**Change in volume per atom and maximum gap near the Fermi level for a set of point defects in crystals that contain oxygen**

Calculations with PBEsol, carried out in Quantum ESPRESSO, provide the change in volume per atom and maximum gap near the Fermi level of the 12 point defects in crystals that contain oxygen listed in the table below.

| crystal | crystal structure | defect | change in volume (%) | max. gap near the Fermi level (eV) |
|---|---|---|---|---|
| MgZn3O4 | P3m1 | 6.25% N | -0.16 | 1.01 |
| GaHO2 | Pnma | 12.5% Pb | 6.11 | 1.70 |
| Mg5ZnO6 | C2/m | P-doped, cell of 24 atoms | 8.35 | 1.69 |
| SrZrO3 | Pnma | Pb-doped, cell of 40 atoms | 0.22 | 3.45 |
| Be5SO4 | R3m | Se-doped, cell of 40 atoms | 1.24 | 0.27 |
| Si3GeO8 | C2/m | 12.5% N | 1.76 | 2.74 |
| In2Ge2O7 | C2/m | H-doped, cell of 33 atoms | 0.89 | 2.35 |
| AlGaCu2O4 | P-3m1 | Cd-doped, cell of 32 atoms | 3.50 | 1.30 |
| HfSi2SnO8 | I-4m2 | B-doped, cell of 36 atoms | -1.26 | 2.54 |
| Mg2TiO4 | Imma | P-doped, cell of 28 atoms | 5.02 | 0.93 |
| KNbO3 | R3m | Hf-doped, cell of 35 atoms | 0.96 | 2.07 |
| ZnO | Imm2 | 12.5% N, −4.5% biaxial strain in the (110) plane | -0.08 | 0.32 |

Within this table, the change in volume per atom and the maximum gap near the Fermi level show no clear relation to each other. The largest maximum gap near the Fermi level in the table belongs to Pb-doped SrZrO3, at 3.45 eV, while the smallest is that of Se-doped Be5SO4, at 0.27 eV. Averaged over the 3 crystals that contain zinc, the maximum gap near the Fermi level is 1.01 eV. For the others, the mean is 1.93 eV.